Computed values for crystals of three elements: band gaps

For 11 crystals of three elements, the band gaps were calculated with r2SCAN0 using VASP, and the results are collected in the following table. Structural relaxation was done separately, with PBEsol, before the properties were calculated. While the other quantities were calculated, the mean atomic mass is obtained simply from the formula.

| crystal | structure | mean atomic mass (u) | band gap (eV) |
|---|---|---|---|
| TiCO4 | F-43m | 20.6 | 6.256 |
| TiSi3C4 | P3m1 | 22.5 | 2.402 |
| SrCaO2 | P4/mmm | 39.9 | 5.995 |
| LaAlO3 | R-3c | 42.8 | 6.670 |
| CsCaF3 | cubic perovskite | 46.0 | 10.583 |
| GaInO3 | R-3 | 46.5 | 4.592 |
| BaTiO3 | Amm2 | 46.6 | 4.702 |
| CsSrF3 | cubic perovskite | 55.5 | 9.670 |
| LuTaO4 | Cmmm | 70.0 | 5.342 |
| CsRb3Br4 | Pm-3m | 88.6 | 6.441 |
| CsPbCl3 | Pnma | 89.3 | 5.197 |

The values of band gap span the interval between TiSi3C4, at 2.402 eV, and CsCaF3, at 10.583 eV. Knowing the mean atomic mass of a crystal in this table does not allow a reliable guess at its band gap.